## Band gap, electron affinity and ionisation energy for films with (110) faces

The data set covers 20 films with (110) faces. Their band gap, electron affinity and ionisation energy are computed values, from PBE calculations run in GPAW 26.7.0. Structures were taken as relaxed with PBEsol prior to the calculations reported here.

| crystal | crystal structure | film | band gap (eV) | electron affinity (eV) | ionisation energy (eV) |
|---|---|---|---|---|---|
| ZnSnP2(110) | I-42d | 6.0 Å | 0.15 | 4.99 | 5.14 |
| TiPdSi(110) | half-Heusler | 10.3 Å | 0.16 | 3.97 | 4.14 |
| GaBi(110) | – | 9 Å, Bi at the surface | 0.17 | 3.67 | 3.84 |
| GaP(110) | zinc blende | 5.8 Å | 0.40 | 4.95 | 5.35 |
| InAs(110) | zinc blende | 10.8 Å | 0.68 | 4.16 | 4.84 |
| GeSnSeS(110) | Pmc2_1 | 14.6 Å | 0.79 | 3.91 | 4.69 |
| PbTe(110) | rock salt | 13.7 Å | 0.81 | 3.69 | 4.50 |
| GeSe2(110) | I-42d | 10.2 Å | 1.36 | 4.32 | 5.68 |
| PbSnS2(110) | P4/mmm | 5.8 Å | 1.41 | 2.81 | 4.22 |
| GaN(110) | zinc blende | 11.1 Å | 1.64 | 4.15 | 5.79 |
| ZnSe(110) | zinc blende | 8.0 Å | 1.96 | 3.71 | 5.68 |
| MgO(110) | rock salt | 22.3 Å | 2.21 | 2.42 | 4.63 |
| C(110) | diamond | 6.3 Å, H-capped | 2.26 | 1.05 | 3.31 |
| SiC(110) | zinc blende | 6.2 Å, H-capped | 2.44 | 2.73 | 5.17 |
| ZnTe(110) | zinc blende | 4.3 Å | 2.49 | 2.78 | 5.26 |
| ZrO2(110) | I4_1/amd | 7.1 Å | 3.25 | 2.61 | 5.86 |
| NaC(110) | I4_1/acd | 4.7 Å | 3.71 | 0.93 | 4.63 |
| SiO2(110) | – | 11 Å, O at the surface | 4.28 | 3.60 | 7.88 |
| BeO(110) | P4_2/mnm | 11.4 Å | 5.94 | 0.99 | 6.93 |
| MgF2(110) | rutile | 9.8 Å | 5.94 | 2.80 | 8.75 |

Crystals with a larger electron affinity generally have a smaller band gap, although the pattern is not without exceptions. One counter-example is SiO2(110), whose electron affinity of 3.60 eV is larger than the 2.42 eV of MgO(110). Even so, its band gap is larger, at 4.28 eV compared with 2.21 eV. Averaged over the 4 entries that contain oxygen, the band gap is 3.92 eV, compared with 1.65 eV for the rest.